Calculated density, volume per atom and formation energy for 16 crystals that contain antimony (LDA, CP2K). The mean atomic mass needs no calculation beyond the formula.

| crystal | density (g/cm³) | volume per atom (Å³) | mean atomic mass (u) | formation energy (eV/atom) |
|---|---|---|---|---|
| SbI3 (R-3) | 5.360 | 38.919 | 126 | -0.730 |
| Al3GaSb2As2 (Cmm2) | 4.486 | 25.175 | 68 | -0.286 |
| Al2In2SbAs3 (R3m) | 4.969 | 26.323 | 79 | -0.259 |
| AlIn2SbP2 (I-4m2) | 4.751 | 25.652 | 73 | -0.239 |
| Ga4InSbAs4 (R3m) | 5.542 | 24.422 | 82 | -0.238 |
| Ga5Sb4As (R3m) | 5.666 | 26.685 | 91 | -0.168 |
| Al3GaInSb5 (R3m) | 4.955 | 29.298 | 87 | -0.155 |
| Sb2Te2S (R3m) | 6.285 | 28.049 | 106 | -0.154 |
| In4Sb2AsP (I-4) | 5.641 | 29.754 | 101 | -0.149 |
| Sb8Te9 (R-3m) | 6.645 | 31.201 | 125 | -0.105 |
| Ga3SbPN (P3m1) | 5.421 | 19.192 | 63 | -0.088 |
| In4BiSbP2 (R3m) | 5.939 | 29.778 | 106 | -0.064 |
| SbAsTe3 (C2/m) | 6.547 | 29.396 | 116 | -0.050 |
| In2SbP (P4/mmm) | 6.699 | 23.694 | 96 | 0.069 |
| Hg3Sb2 (Pn-3m) | 9.318 | 30.129 | 169 | 0.234 |
| GaB3Sb4 (P-43m) | 6.165 | 19.838 | 74 | 0.375 |

Where the formation energy is higher, the density tends to be higher as well. Against the trend, AlIn2SbP2 has a density of 4.751 g/cm³, lower than the 5.360 g/cm³ of SbI3, even though its formation energy of -0.239 eV/atom is higher than the -0.730 eV/atom of SbI3. Ga3SbPN and Ga5Sb4As likewise break the pattern. Although the formation energy of Ga3SbPN is higher (-0.088 eV/atom against -0.168 eV/atom), its density is lower (5.421 g/cm³ against 5.666 g/cm³). GaB3Sb4 has the highest formation energy, at 0.375 eV/atom. SbI3 has the lowest, at -0.730 eV/atom.